## Summary of calculated minimum optical phonon frequency and mean nearest-neighbour distance in crystals of space group R32 that contain oxygen

We calculated the minimum optical phonon frequency and mean nearest-neighbour distance of 19 crystals of space group R32 that contain oxygen with MACE-MPA-0, using MACE, and collect the results here.

```
crystal	min. optical phonon at Γ (cm⁻¹)	mean nearest-neighbour distance (Å)
TiAl2PbO6	-345	1.92
SrTi3O6	-264	2.00
CaSc2NbO6	-262	2.00
SrSc2NbO6	-262	2.02
MgNbAl2O6	-261	1.91
ZrAl2PbO6	-246	2.00
Lu2YScO6	-226	2.10
YTiAl2O6	-225	1.94
SrHfTi2O6	-186	2.04
KLiTa2O6	-181	2.10
LaLuIn2O6	-174	2.16
YAl2GaO6	-171	1.92
BaAl2PbO6	-135	2.05
YAl2BiO6	-96	2.01
Mg2CdCu3O6	-95	2.04
SrSc2B2O7	44	1.61
InFeO3	121	2.08
AlFeO3	146	1.95
MgGeO3	198	1.95
```

We see no clear trend linking the mean nearest-neighbour distance to the minimum optical phonon frequency in this set.

The table lists imaginary phonon frequencies as negative numbers. A structure with any of these is not stable in the form shown.